The maximum atomic spin moment, outward shift of the neighbours and maximum shift of a host atom of cadmium vacancies

I ran PBEsol calculations in Quantum ESPRESSO for 8 cadmium vacancies, and the table collects the resulting maximum atomic spin moment, outward shift of the neighbours and maximum shift of a host atom.

```
crystal    crystal structure                               defect  max. spin moment of an atom (μB)  mean outward shift of neighbours (Å)  max. shift of a host atom (Å)
CdCl2                      –  Cd vacancy, sheet, cell of 35 atoms                               0.2                                   0.1                            0.1
MgZn2CdO4                 Pm         Cd vacancy, cell of 31 atoms                               0.3                                   0.1                            0.4
MgZnCdO3                P3m1         Cd vacancy, cell of 23 atoms                               0.2                                   0.1                            0.1
ScAlCdO4                 R3m         Cd vacancy, cell of 27 atoms                               0.4                                   0.0                            0.2
Ga2CdO4               spinel         Cd vacancy, cell of 27 atoms                               0.4                                   0.0                            0.1
ZnCdO2                   R3m         Cd vacancy, cell of 27 atoms                               0.3                                   0.0                            0.2
Cr2CdSe4              spinel         Cd vacancy, cell of 27 atoms                               2.8                                  -0.1                            0.1
MnCdS2                   R3m         Cd vacancy, cell of 27 atoms                               3.9                                  -0.1                            0.2
```

I see a general tendency for the maximum atomic spin moment to be smaller when the outward shift of the neighbours is larger. It is a tendency, not a law. The 5 crystals that contain oxygen have a mean maximum atomic spin moment of 0.3 μB, the others one of 2.3 μB.